**Films with (11-20) faces that contain selenium: surface energy and electron affinity**

The numbers below are calculated, not measured. They give surface energy and electron affinity for 12 films with (11-20) faces that contain selenium, from r2SCAN runs in GPAW.

```
crystal            crystal structure    film  surface energy (J/m²)  electron affinity (eV)
GaIn2Te2Se(11-20)               P3m1   8.4 Å                    0.2                    4.63
Pb3Se2S(11-20)                 P-3m1   6.4 Å                    0.6                    4.35
ZnHgSe2(11-20)                  P3m1   8.3 Å                    0.2                    4.31
NaCrSe2(11-20)                  R-3m   7.4 Å                    0.8                    4.20
Cd2SeS(11-20)                   P3m1   8.4 Å                    0.4                    4.13
CdSe(11-20)                 wurtzite   6.4 Å                    0.4                    3.94
Cd2TeSe(11-20)                  P3m1   6.7 Å                    0.3                    3.77
SnPbTeSe(11-20)                  R3m   8.8 Å                    0.2                    3.62
ZnCdSe2(11-20)                   R3m   4.1 Å                    0.3                    3.53
Zn3SeS2(11-20)                  P3m1   3.9 Å                    0.4                    3.04
MgSe(11-20)                 wurtzite  10.5 Å                    0.5                    3.02
Ca2TeSe(11-20)                   R3m   9.5 Å                    0.4                    2.48
```

Sorting by electron affinity doesn't put the surface energies in any clear order. Ca2TeSe(11-20) has the smallest electron affinity here, 2.48 eV. At the other end is GaIn2Te2Se(11-20), with 4.63 eV.